### Table of band gap, effective hole mass and mean nearest-neighbour distance for crystals that contain lithium

This table holds the band gap, effective hole mass and mean nearest-neighbour distance that I calculated for 7 crystals that contain lithium. The calculations were done with PBE in VASP.

| crystal | structure | band gap (eV) | hole mass (mₑ) | mean nearest-neighbour distance (Å) |
|---|---|---|---|---|
| LiZnSb | P6_3mc | 0.396 | 0.16 | 2.755 |
| RbLiS2 | P3m1 | 1.207 | 1.05 | 2.618 |
| Li6LaYP4 | P2/m | 0.406 | 0.43 | 2.578 |
| Li2ZnSnSe4 | I-4 | 1.484 | 0.43 | 2.518 |
| Li4Zn3CdP4 | P-43m | 1.229 | 0.22 | 2.504 |
| LiNbS3 | R3c | 0.839 | 0.78 | 2.362 |
| LiMnPO4 | Pnma | 2.159 | 2.91 | 1.720 |

I find the largest band gap for LiMnPO4 (2.159 eV) and the smallest for LiZnSb (0.396 eV). Sorting by band gap shows a tendency: the crystals with a larger band gap mostly have a smaller mean nearest-neighbour distance. An exception is Li2ZnSnSe4: its band gap (1.484 eV) is larger than that of LiNbS3 (0.839 eV), yet its mean nearest-neighbour distance (2.518 Å) is larger than that of LiNbS3 (2.362 Å).